For 9 point defects in crystals that contain bismuth, we report the defect formation energy and gap between filled and empty levels as obtained from calculations with PBE+D3(BJ), run in ABINIT 10.8.3.

```json
[
  {"crystal": "Bi3Te2Se", "crystal structure": "P3m1", "defect": "Te vacancy (site 4 of 4), cell of 35 atoms", "defect formation energy (eV)": 1.917, "gap between filled and empty levels (eV)": 0.14},
  {"crystal": "BiSbTe2Se", "crystal structure": "Cm", "defect": "Bi vacancy (next to 1 Se and 5 Te), cell of 29 atoms", "defect formation energy (eV)": 1.868, "gap between filled and empty levels (eV)": 0.00},
  {"crystal": "BiSb3Te3Se3", "crystal structure": "Cm", "defect": "Te vacancy (site 3 of 3), cell of 29 atoms", "defect formation energy (eV)": 1.600, "gap between filled and empty levels (eV)": 0.30},
  {"crystal": "Bi4Te3S3", "crystal structure": "Cm", "defect": "Te vacancy (next to 6 Bi), cell of 29 atoms", "defect formation energy (eV)": 1.567, "gap between filled and empty levels (eV)": 0.38},
  {"crystal": "BiSb3Te4Se2", "crystal structure": "Cm", "defect": "Te vacancy (site 1 of 4), cell of 29 atoms", "defect formation energy (eV)": 1.508, "gap between filled and empty levels (eV)": 0.21},
  {"crystal": "BiSeBr", "crystal structure": "Pnma", "defect": "H interstitial, cell of 25 atoms", "defect formation energy (eV)": 1.222, "gap between filled and empty levels (eV)": 0.00},
  {"crystal": "BiSCl", "crystal structure": "Pnma", "defect": "H interstitial, cell of 25 atoms", "defect formation energy (eV)": 1.052, "gap between filled and empty levels (eV)": 0.00},
  {"crystal": "Bi5SbTe8Se", "crystal structure": "Cm", "defect": "Te-on-Bi antisite (site 4 of 5), cell of 30 atoms", "defect formation energy (eV)": 1.022, "gap between filled and empty levels (eV)": 0.00},
  {"crystal": "Bi2I5Br", "crystal structure": "Cm", "defect": "Br-on-I antisite (site 1 of 3), cell of 24 atoms", "defect formation energy (eV)": -0.236, "gap between filled and empty levels (eV)": 2.17}
]
```

Of all entries, the Te vacancy in Bi3Te2Se has the highest defect formation energy, at 1.917 eV, while the Br-on-I antisite in Bi2I5Br has the lowest defect formation energy, at -0.236 eV. There is no evident connection between the defect formation energy and the gap between filled and empty levels of the crystals listed here. For the 6 crystals that contain tellurium, the mean defect formation energy comes to 1.580 eV, against 0.679 eV for the other entries.